The following table summarises calculated maximum shift of a host atom, defect formation energy and outward shift of the neighbours for 9 point defects in crystals that contain platinum, obtained with PET-OMat-S in UPET.

| crystal | crystal structure | defect | max. shift of a host atom (Å) | defect formation energy (eV) | mean outward shift of neighbours (Å) |
|---|---|---|---|---|---|
| Al8Cu3Pt | C222 | Al-on-Cu antisite (site 2 of 3), cell of 36 atoms | 0.139 | 0.6 | 0.084 |
| HfPtSi | half-Heusler | Si vacancy, cell of 23 atoms | 0.069 | 3.3 | 0.069 |
| SrGa2NiPt | P4/nmm | Ga vacancy (4-fold site), cell of 29 atoms | 0.104 | 1.5 | 0.066 |
| FeNi6Pt | P4/mmm | Fe-on-Ni antisite (next to 8 Ni and 4 Pt), cell of 32 atoms | 0.008 | −0.2 | −0.001 |
| Zr2TiPtSi4 | Pm | Si vacancy (next to 2 Pt, 2 Si, 2 Ti and 3 Zr), cell of 31 atoms | 0.145 | 0.7 | −0.044 |
| Cu3Pt | Cu3Au type | Pt vacancy, cell of 31 atoms | 0.046 | 1.3 | −0.046 |
| PdPt | R-3m | Pt vacancy, cell of 31 atoms | 0.066 | 1.2 | −0.056 |
| NiPt | P4/mmm | Pt vacancy, cell of 31 atoms | 0.060 | 1.7 | −0.057 |
| In4AuPt | R-3m | Au vacancy, cell of 23 atoms | 0.151 | 1.4 | −0.110 |

Here the defect formation energy varies without any evident dependence on the maximum shift of a host atom. Taking the 3 crystals that contain nickel as one group, their mean maximum shift of a host atom comes to 0.057 Å, against 0.103 Å for all other crystals in the table.

Only neutral defects are treated, and their energies are taken relative to the pure elements with which atoms are exchanged.